### A table of crystals of space group Fm-3m that contain chromium with their bulk modulus, mean nearest-neighbour distance, Grüneisen parameter and heat capacity at 300 K

The table covers 6 crystals of space group Fm-3m that contain chromium. Its columns give the bulk modulus, mean nearest-neighbour distance, Grüneisen parameter and heat capacity at 300 K, computed with PBEsol in VASP 6.6.1.

| crystal | bulk modulus (GPa) | mean nearest-neighbour distance (Å) | Grüneisen parameter at 300 K | isobaric heat capacity at 300 K (J/(K·mol of atoms)) |
|---|---|---|---|---|
| CrW3 | 309 | 2.6716 | 1.7 | 24 |
| CrMo3 | 276 | 2.6523 | 1.7 | 24 |
| V3Cr | 217 | 2.5258 | 1.6 | 24 |
| Cr3W | 288 | 2.5227 | 1.7 | 23 |
| Cr3Mo | 277 | 2.5145 | 1.7 | 23 |
| VCr3 | 263 | 2.4622 | 1.5 | 22 |

CrW3 has the highest bulk modulus in the table, at 309 GPa. V3Cr has the lowest bulk modulus, at 217 GPa. Compare the Grüneisen parameter with the bulk modulus. In most cases the crystal whose Grüneisen parameter is larger also has the higher bulk modulus. V3Cr is an exception. Its Grüneisen parameter is larger than that of VCr3 (1.6 against 1.5). Yet its bulk modulus is lower: 217 GPa against 263 GPa.